This table contains 18 crystals of space group Cmm2 that contain sulfur. For each, the lattice parameter b and bulk modulus were calculated with PET-OMat-S in UPET.

| crystal | b (Å) | bulk modulus (GPa) |
|---|---|---|
| Rb4MoSe2S2 | 9.8125 | 11.3 |
| Mg3Be3Cd2S8 | 7.6558 | 65.4 |
| TaCu3Te2S2 | 8.3838 | 34.4 |
| Mg3CdSe2S2 | 8.3547 | 48.8 |
| Mg3HgSe2S2 | 8.3740 | 48.1 |
| ZnIn2Se2S2 | 8.2632 | 37.2 |
| Mg3Zn3Cd2S8 | 7.9964 | 58.9 |
| Li3NbTe2S2 | 8.5640 | 23.1 |
| TaCuAg2Te2S2 | 9.2089 | 25.5 |
| TaAg3Te2S2 | 9.3022 | 21.0 |
| MnCu3Se2S2 | 8.0374 | 30.8 |
| Zn3CdTeSe2S | 8.3398 | 51.3 |
| Zn6Cd2Te2SeS5 | 8.1937 | 54.6 |
| MgCd3Se2S2 | 8.5102 | 49.0 |
| Cu2AuAsSe2S2 | 7.9910 | 62.2 |
| NbCu3Te2S2 | 8.0356 | 65.5 |
| NiCu3Se2S2 | 7.8882 | 28.9 |
| Mg3Zn2BeCd2S8 | 7.9004 | 61.1 |

The lattice parameter b and the bulk modulus tend to move in opposite directions: where the lattice parameter b is larger, the bulk modulus is mostly lower. The tendency does not hold for Zn3CdTeSe2S compared with NiCu3Se2S2. Although the lattice parameter b of Zn3CdTeSe2S is larger, at 8.3398 Å against 7.8882 Å, its bulk modulus of 51.3 GPa is higher than the 28.9 GPa of NiCu3Se2S2.

MgCd3Se2S2 and MnCu3Se2S2 form another exception. Of the two, MgCd3Se2S2 has the larger lattice parameter b, 8.5102 Å against 8.0374 Å, but its bulk modulus of 49.0 GPa is higher than the 30.8 GPa of MnCu3Se2S2. NiCu3Se2S2 and Mg3Zn2BeCd2S8 have nearly the same lattice parameter b (7.8882 Å and 7.9004 Å) but clearly different bulk moduli (28.9 GPa and 61.1 GPa). For the 7 crystals that contain cadmium, the mean bulk modulus is 55.6 GPa. The remaining entries average 35.3 GPa. Of all entries, NbCu3Te2S2 has the highest bulk modulus (65.5 GPa) and Rb4MoSe2S2 the lowest bulk modulus (11.3 GPa).